## Crystals of space group P4/mmm that contain sulfur and their lattice parameter c, volume per atom and density

The table below lists the lattice parameter c, volume per atom and density of 6 crystals of space group P4/mmm that contain sulfur, all calculated at the rSCAN level with VASP 6.6.1.

| crystal | c (Å) | volume per atom (Å³) | density (g/cm³) |
|---|---|---|---|
| Pb2SeS | 6.06 | 27.85 | 7.83 |
| Pb2TeS | 6.28 | 30.93 | 7.70 |
| Sn2SeS | 5.91 | 25.82 | 5.60 |
| Ga2TeS | 5.60 | 21.86 | 5.68 |
| CdPbTeS | 5.83 | 27.98 | 7.11 |
| Ge2SeS | 5.51 | 20.96 | 5.08 |

At 6.28 Å, the lattice parameter c of Pb2TeS is the largest in the table, whereas that of Ge2SeS, at 5.51 Å, is the smallest. There is a general tendency for the volume per atom to be larger in those crystals whose lattice parameter c is larger. The tendency does not hold for Pb2SeS and CdPbTeS. Although the lattice parameter c of Pb2SeS is larger (6.06 Å as against 5.83 Å), its volume per atom of 27.85 Å³ is smaller than the 27.98 Å³ of CdPbTeS. In the series Ge2SeS 5.51 Å, Sn2SeS 5.91 Å, Pb2SeS 6.06 Å, only one element changes, moving down a group of the periodic table, and the lattice parameter c rises at each step.